Using VASP and PBE, we calculated the density and band gap for 14 crystals of space group I-4 that contain tellurium, and the table shows the results.

```
crystal     density (g/cm³)  band gap (eV)
MgHfCu2Te4            5.724          1.011
MgCu2PbTe4            5.686          0.000
HfSnTe4               5.432          0.291
In2CdTe4              5.431          0.824
AlInAg2Te4            5.425          0.521
Ga2CdTe4              5.372          1.031
ZnGa2Te4              5.369          1.012
MgCu2SnTe4            5.258          0.000
MgCu2GeTe4            5.199          0.000
AlInCdTe4             5.151          1.242
Mg2ZnHgTe4            5.079          1.125
Al2CdTe4              4.758          1.623
Sc2CdTe4              4.440          1.397
NaLiGa2Te4            4.236          1.486
```

The band gap generally moves against the density. Crystals with a higher density mostly show a smaller band gap, even if not all of them do. Not every crystal fits. MgHfCu2Te4 has a density of 5.724 g/cm³ and MgCu2SnTe4 one of 5.258 g/cm³, so the density of MgHfCu2Te4 is higher. Yet the band gap of MgHfCu2Te4 is larger: 1.011 eV against 0.000 eV. Split the table in two. The 4 crystals that contain copper average 5.467 g/cm³ in density, the others 5.069 g/cm³.

PBE typically underestimates band gaps compared with measurements.